The densities of states near the Fermi level of crystals that contain cobalt

For this exercise, the densities of states near the Fermi level of 6 crystals that contain cobalt were calculated with rev-vdW-DF2, using VASP 6.6.1, and collected in the table below. We took the crystal structures as previously relaxed with PBE. Only the mean atomic mass was independent of the calculations, being fixed by the formula of each crystal.

```
crystal	structure	DOS within 0.2 eV of the Fermi level (states/eV per atom)	mean atomic mass (u)
Co3Pt2W5	P4/mmm	0.7	148.62
Ta2CoMo	Heusler	0.7	129.20
Co3Pt2Mo5	P4/mmm	0.7	104.67
Zr4CoCu	I422	1.2	81.23
MnFe2Co	P4mm	0.8	56.39
Al3FeCo4	P4/mmm	0.4	46.57
```

We found no clear connection between mean atomic mass and density of states near the Fermi level among these crystals. Of all entries, Zr4CoCu had the highest density of states near the Fermi level (1.2 states/eV per atom) and Al3FeCo4 the lowest density of states near the Fermi level (0.4 states/eV per atom).